### Formation energy, mean nearest-neighbour distance and density for a set of crystals of space group Amm2

The formation energy, mean nearest-neighbour distance and density listed here for 10 crystals of space group Amm2 are calculated values (PBEsol, VASP 6.6.1). Mean atomic masses come from the chemical formulas, not from the calculations.

| crystal | formation energy (eV/atom) | mean atomic mass (u) | mean nearest-neighbour distance (Å) | density (g/cm³) |
|---|---|---|---|---|
| Zr2NbSnO8 | -2.8111 | 43.50 | 2.05 | 6.389 |
| HfNb3CN3 | -1.2883 | 63.91 | 2.19 | 9.756 |
| Pd3Pt2RuSi3 | -0.6631 | 99.42 | 2.41 | 11.723 |
| CaZrSi2 | -0.6356 | 46.87 | 2.62 | 3.988 |
| Ni2PdPtRu2Si3 | -0.5886 | 78.36 | 2.31 | 10.278 |
| Sc5HfFeSb2 | -0.5627 | 78.07 | 2.78 | 6.227 |
| Zr4Ta2NiGe2 | -0.4433 | 103.42 | 2.68 | 9.541 |
| Ni2Pt4Ge3 | -0.3378 | 123.96 | 2.45 | 14.414 |
| Ga12Co3Ir | -0.3204 | 75.36 | 2.35 | 7.977 |
| Mg5Ag3 | -0.1350 | 55.64 | 2.82 | 4.881 |

Sorting by mean nearest-neighbour distance roughly sorts by formation energy as well, with higher formation energies mostly among crystals of larger mean nearest-neighbour distance. An exception: CaZrSi2 has a larger mean nearest-neighbour distance than Ga12Co3Ir (2.62 Å against 2.35 Å), yet its formation energy is lower (-0.6356 eV/atom against -0.3204 eV/atom). The same deviation occurs for Pd3Pt2RuSi3 and Ni2PdPtRu2Si3. With 2.41 Å against 2.31 Å, Pd3Pt2RuSi3 has the larger mean nearest-neighbour distance, yet its formation energy of -0.6631 eV/atom is lower than the -0.5886 eV/atom of Ni2PdPtRu2Si3. The mean nearest-neighbour distance is largest for Mg5Ag3 (2.82 Å) and smallest for Zr2NbSnO8 (2.05 Å).